# Maximum shift of a host atom and outward shift of the neighbours computed for point defects in crystals that contain titanium

This table contains calculated values of maximum shift of a host atom and outward shift of the neighbours for 12 point defects in crystals that contain titanium. The calculations used PET-MAD-S 1.6 and were carried out in UPET 0.3.1.

\begin{tabular}{lrrrr}
\hline
crystal & crystal structure & defect & max. shift of a host atom (Å) & mean outward shift of neighbours (Å) \\
\hline
TiPd2PtSi4 & Pm & Si-on-Pd antisite (11-fold site), cell of 32 atoms & 0.469 & -0.003 \\
ScTi3N4 & Pm-3m & Ti vacancy, cell of 31 atoms & 0.111 & 0.089 \\
Ti3Sn & P6\_3/mmc & Sn vacancy, cell of 23 atoms & 0.036 & -0.016 \\
TiOs & CsCl type & Os vacancy, cell of 31 atoms & 0.053 & -0.053 \\
Hf3Ti2N5 & R-3m & Hf vacancy (site 2 of 2), cell of 39 atoms & 0.110 & 0.069 \\
TiAl6W & Cmmm & Al vacancy (site 3 of 3), cell of 31 atoms & 0.080 & -0.028 \\
TiMo2SiC4 & P3m1 & Mo vacancy (site 3 of 4), cell of 47 atoms & 0.244 & 0.208 \\
PbTiO3 & P4mm & Ti vacancy, cell of 29 atoms & 1.228 & 0.257 \\
ZrTi3N4 & Pm-3m & Zr vacancy, cell of 31 atoms & 0.111 & -0.026 \\
Ti6SiGe2 & P-62m & Ti-on-Ge antisite, cell of 54 atoms & 0.187 & 0.059 \\
Ti2NbAl5 & Pmm2 & Nb-on-Al antisite (site 2 of 5), cell of 32 atoms & 0.091 & -0.001 \\
TiVSi2 & Pmmm & Ti-on-V antisite, cell of 32 atoms & 0.090 & 0.052 \\
\hline
\end{tabular}

On the whole, outward shift of the neighbours follows maximum shift of a host atom. Entries with a larger maximum shift of a host atom mostly show a larger outward shift of the neighbours. The tendency does not hold for the Si-on-Pd antisite in TiPd2PtSi4 compared with the Hf vacancy in Hf3Ti2N5. Although the maximum shift of a host atom of the Si-on-Pd antisite in TiPd2PtSi4 is larger (0.469 Å against 0.110 Å), its outward shift of the neighbours, -0.003 Å, is smaller than the 0.069 Å of the Hf vacancy in Hf3Ti2N5. Outward shift of the neighbours ranges from -0.053 Å for the Os vacancy in TiOs to 0.257 Å for the Ti vacancy in PbTiO3.